## Bulk modulus, Young's modulus, mean nearest-neighbour distance and minimum optical phonon frequency calculated for crystals of space group C2/m that contain silicon

Using UPET 0.3.1, we computed the bulk modulus, Young's modulus, mean nearest-neighbour distance and minimum optical phonon frequency of 12 crystals of space group C2/m that contain silicon at the PET-OMat-S level. The results are listed in the table.

```
crystal	bulk modulus (GPa)	Young's modulus (GPa)	mean nearest-neighbour distance (Å)	min. optical phonon at Γ (cm⁻¹)
Co2NiRuSi8	155.1	129.5	2.33	90
VW2Si6	198.3	358.6	2.59	125
Ti2SiTe6	19.3	28.5	2.75	50
CoNi4Si10	144.1	122.4	2.33	109
NbW3Si8	204.8	368.1	2.64	141
SiGe4PbN8	181.3	317.2	1.96	91
TaW2Si6	201.6	361.6	2.64	124
SiSnC	103.7	166.0	1.91	124
Co4RuSi10	156.9	162.0	2.30	85
Zr2GaSi3	113.5	186.6	2.60	113
NbW2Si6	198.3	359.7	2.64	124
Hf6TaSi7	118.8	107.7	2.64	60
```

The minimum optical phonon frequency and the Young's modulus are positively correlated: where the minimum optical phonon frequency is higher, the Young's modulus is usually higher too. This trend is not without exceptions. VW2Si6 has a higher minimum optical phonon frequency than TaW2Si6 (125 cm⁻¹ against 124 cm⁻¹), yet its Young's modulus is lower (358.6 GPa against 361.6 GPa). A further exception concerns CoNi4Si10 and Co4RuSi10: CoNi4Si10 has the higher minimum optical phonon frequency (109 cm⁻¹ against 85 cm⁻¹), yet its Young's modulus of 122.4 GPa is lower than the 162.0 GPa found for Co4RuSi10.